## Distance to the site's neighbours and change in volume per atom across point defects in crystals that contain cobalt

For 15 point defects in crystals that contain cobalt, we calculated the distance to the site's neighbours and change in volume per atom. The calculations used MACE-MPA-0 and were carried out in MACE.

```
crystal     crystal structure                                           defect  mean distance to neighbours (Å)  change in volume (%)
CoCu                     R-3m                                         6.25% Al                           2.5564                  0.39
Co3Cu2                  P-3m1                                         5.56% Ru                           2.5276                  1.04
FeCoPt2                  Cmmm                                         12.5% Ni                           2.6909                 -0.02
Fe3CoNi8                 Pmmm                                         12.5% Au                           2.6195                  5.67
Fe3CoNi2               P4/mmm  8.33% Ru, +1% biaxial strain in the (001) plane                           2.5621                  0.85
CoNiPt2Si2                R3m                                         12.5% Zn                           2.4846                  0.71
CoSi                    P2_13                       Sb-doped, cell of 32 atoms                           2.6963                  4.43
ZrCoBi           half-Heusler                                           25% Fe                           2.6646                  0.13
LaCo2P2                I4/mmm                                           25% Cl                           2.3354                  1.88
AlCo                CsCl type                       Sn-doped, cell of 32 atoms                           2.5276                  1.94
Al3Co                  P4/mmm                       Au-doped, cell of 32 atoms                           2.6808                  2.94
CoPtSiGe               Pmc2_1                       Ni-doped, cell of 32 atoms                           2.5798                  0.10
FeCo                CsCl type                                           25% Ru                           2.5024                  3.45
Cr2CoO4                spinel                       Ga-doped, cell of 28 atoms                           1.9046                 -0.40
TaCo2             cubic Laves                       Au-doped, cell of 24 atoms                           2.4994                  2.47
```

The change in volume per atom spans a range from -0.40 % for Ga-doped Cr2CoO4 to 5.67 % for Fe3CoNi8 with 12.5% Au. There is no clear link between the distance to the site's neighbours and the change in volume per atom in these crystals. ZrCoBi with 25% Fe and Au-doped Al3Co have nearly the same distance to the site's neighbours, 2.6646 Å and 2.6808 Å. Their change in volume per atom differs clearly, 0.13 % against 2.94 %.